**Films with (100) faces, calculated minimum direct gap, ionisation energy and surface energy**

The following values of minimum direct gap, ionisation energy and surface energy were calculated for 8 films with (100) faces with r2SCAN, using VASP.

```json
[
  {"crystal": "Cd3Se2S(100)", "crystal structure": "Imm2", "film": "8.6 Å", "minimum direct gap (eV)": 1.9, "ionisation energy (eV)": 6.084, "surface energy (J/m²)": 0.378},
  {"crystal": "SiO2(100)", "crystal structure": "P4_12_12", "film": "7.6 Å", "minimum direct gap (eV)": 6.5, "ionisation energy (eV)": 8.276, "surface energy (J/m²)": 0.653},
  {"crystal": "KMgBi(100)", "crystal structure": "P4/nmm", "film": "4.9 Å", "minimum direct gap (eV)": 1.1, "ionisation energy (eV)": 3.087, "surface energy (J/m²)": 0.388},
  {"crystal": "In5Sb3P2(100)", "crystal structure": "Imm2", "film": "8.9 Å", "minimum direct gap (eV)": 1.3, "ionisation energy (eV)": 5.028, "surface energy (J/m²)": 0.485},
  {"crystal": "La2SbTe3(100)", "crystal structure": "P4/nmm", "film": "8.8 Å", "minimum direct gap (eV)": 0.4, "ionisation energy (eV)": 4.754, "surface energy (J/m²)": 0.610},
  {"crystal": "TiO2(100)", "crystal structure": "rutile", "film": "11.5 Å", "minimum direct gap (eV)": 2.5, "ionisation energy (eV)": 7.969, "surface energy (J/m²)": 0.995},
  {"crystal": "Al2GaInN4(100)", "crystal structure": "I-4", "film": "4.5 Å", "minimum direct gap (eV)": 1.1, "ionisation energy (eV)": 4.599, "surface energy (J/m²)": 2.482},
  {"crystal": "KAg2AsO4(100)", "crystal structure": "I-42m", "film": "14.7 Å", "minimum direct gap (eV)": 0.9, "ionisation energy (eV)": 5.436, "surface energy (J/m²)": 0.383}
]
```

The ionisation energy is mostly higher where the minimum direct gap is larger, though not in every case. The tendency does not hold for KMgBi(100) and La2SbTe3(100). The minimum direct gap of KMgBi(100) is larger, 1.1 eV against 0.4 eV, but its ionisation energy, 3.087 eV, is lower than that of La2SbTe3(100), 4.754 eV. For the 3 crystals that contain oxygen, the mean minimum direct gap is 3.3 eV. For the remaining crystals it is 1.2 eV.